Calculated formation energy, effective hole mass, effective electron mass and band gap for crystals of four elements

Here we collect 7 crystals of four elements and list their formation energy, effective hole mass, effective electron mass and band gap. All values were calculated with PBE, using ABINIT.

```json
[
  {"crystal": "Y3Sc4GaN8", "structure": "Pm", "formation energy (eV/atom)": -1.54, "hole mass (mₑ)": 0.429, "electron mass (mₑ)": 0.24, "band gap (eV)": 0.39},
  {"crystal": "YScGaN3", "structure": "P3m1", "formation energy (eV/atom)": -1.13, "hole mass (mₑ)": 0.625, "electron mass (mₑ)": 0.37, "band gap (eV)": 0.85},
  {"crystal": "MgZn5Cd2Se8", "structure": "P3m1", "formation energy (eV/atom)": -0.73, "hole mass (mₑ)": 0.362, "electron mass (mₑ)": 0.09, "band gap (eV)": 0.87},
  {"crystal": "AlAgSeS", "structure": "Cc", "formation energy (eV/atom)": -0.69, "hole mass (mₑ)": 0.493, "electron mass (mₑ)": 0.17, "band gap (eV)": 1.45},
  {"crystal": "CaMgZnN2", "structure": "P2/c", "formation energy (eV/atom)": -0.60, "hole mass (mₑ)": 0.414, "electron mass (mₑ)": 0.18, "band gap (eV)": 1.28},
  {"crystal": "AlGaInN3", "structure": "Cm", "formation energy (eV/atom)": -0.53, "hole mass (mₑ)": 0.466, "electron mass (mₑ)": 0.16, "band gap (eV)": 1.27},
  {"crystal": "BaCaRe2H18", "structure": "P-3m1", "formation energy (eV/atom)": -0.25, "hole mass (mₑ)": 0.677, "electron mass (mₑ)": 1.61, "band gap (eV)": 3.57}
]
```

Of all the crystals listed, BaCaRe2H18 has the highest formation energy (-0.25 eV/atom) and Y3Sc4GaN8 the lowest (-1.54 eV/atom). In most cases, going to a crystal with a higher formation energy also brings a larger band gap. A counterexample is AlGaInN3, which has a higher formation energy than AlAgSeS (-0.53 eV/atom against -0.69 eV/atom) and still a band gap that is smaller (1.27 eV against 1.45 eV). Averaged over the 3 crystals that contain gallium, the formation energy is -1.07 eV/atom, compared with -0.57 eV/atom for the remaining ones.